Computed basal-plane Drude plasma energy, c-axis phonon-limited resistivity at 300 K, lattice parameter a and electron–phonon coupling constant for a set of crystals with the hcp structure

This memo collects calculated basal-plane Drude plasma energy, c-axis phonon-limited resistivity at 300 K, lattice parameter a and electron–phonon coupling constant for 13 crystals with the hcp structure. The calculations were run with PBEsol in the unnamed plane-wave code.

```
crystal	basal-plane Drude plasma energy (eV)	c-axis phonon-limited resistivity at 300 K (μΩ cm)	a (Å)	electron–phonon coupling λ
Ag	9.1	1.90	2.850	0.140
Cu	8.7	1.99	2.521	0.155
Al	12.5	2.43	2.840	0.475
Ru	8.6	5.15	2.690	0.442
Os	8.1	5.39	2.728	0.412
Ir	8.7	5.74	2.720	0.544
Rh	7.9	6.09	2.689	0.469
Ca	2.8	7.80	3.849	0.077
In	9.7	9.27	3.308	1.161
Re	7.1	9.93	2.748	0.676
Tc	7.7	11.14	2.725	0.886
Sc	3.2	24.75	3.277	0.504
Hf	4.1	27.96	3.160	0.412
```

The highest c-axis phonon-limited resistivity at 300 K in the table belongs to Hf (27.96 μΩ cm), and the lowest belongs to Ag (1.90 μΩ cm). In most cases, a higher c-axis phonon-limited resistivity at 300 K goes together with a lower basal-plane Drude plasma energy. One exception: In has a higher c-axis phonon-limited resistivity at 300 K than Ru (9.27 μΩ cm against 5.15 μΩ cm), while the basal-plane Drude plasma energy of In is higher (9.7 eV against 8.6 eV).